The volume per atom, maximum zone-centre phonon frequency without LO shift and minimum optical phonon frequency of 16 crystals that contain zirconium were calculated with MACE-MPA-0 in MACE 0.3.16, and the results are collected in the following table.

```
crystal     structure  volume per atom (Å³)  max. phonon at Γ, no LO shift (cm⁻¹)  min. optical phonon at Γ (cm⁻¹)
Mg2ZrHfO6       Fm-3m                  13.7                                895.84                          −310.15
ZrTiPb2O6        Pmm2                  14.7                                738.63                            37.41
ZrTiN2O            Cc                  12.0                                736.62                           147.11
Ba3Zr2PbO9      P-3m1                  15.7                                724.61                           −49.90
Zr2HfSiO8       P-4m2                  11.1                                703.71                          −223.17
ZrHfNb2O8        Amm2                  11.2                                635.38                            51.95
ZrHfAlN3         P3m1                  11.0                                616.46                            99.25
ZrHfC2         P4/mmm                  12.9                                575.33                           175.97
Zr2N        CdI2 type                  16.4                                450.79                           129.19
Zr2TiWSi4          Pm                  16.0                                381.28                            93.93
ZrNbSiN           R3m                  14.8                                377.76                           104.13
Zr2WMoSi8        C222                  15.0                                370.97                            77.85
Zr2Co3Os         R-3m                  14.7                                269.26                            80.38
ZrPdSi2Ge2         C2                  16.8                                240.78                           −69.98
ZrHfTi2Se8       P422                  23.1                                229.77                           −47.93
Zr2SiGeTe8       Pmmm                  31.4                                204.23                           −51.15
```

Of all the crystals in the table, Zr2SiGeTe8 has the largest volume per atom, 31.4 Å³, and ZrHfAlN3 the smallest, 11.0 Å³. Broadly speaking, the crystals with a larger volume per atom are those with a lower maximum zone-centre phonon frequency without LO shift, though the link is a tendency rather than a rule. Mg2ZrHfO6 and ZrHfAlN3 go against this tendency. Mg2ZrHfO6 has the larger volume per atom (13.7 Å³ against 11.0 Å³), yet its maximum zone-centre phonon frequency without LO shift is higher: 895.84 cm⁻¹ against 616.46 cm⁻¹. We find another departure from the pattern in ZrTiPb2O6 and ZrHfNb2O8. With 14.7 Å³, the volume per atom of ZrTiPb2O6 is larger than the 11.2 Å³ of ZrHfNb2O8, and yet the maximum zone-centre phonon frequency without LO shift of ZrTiPb2O6, 738.63 cm⁻¹, is higher than that of ZrHfNb2O8, 635.38 cm⁻¹. A similar volume per atom does not guarantee a similar maximum zone-centre phonon frequency without LO shift. For ZrTiPb2O6 and ZrNbSiN the volume per atom is 14.7 Å³ and 14.8 Å³, but the maximum zone-centre phonon frequency without LO shift is 738.63 cm⁻¹ and 377.76 cm⁻¹.

The table reports phonon frequencies, and the negative ones deserve a word of explanation. By convention they mark imaginary frequencies, which show that the structure would not remain stable in this form.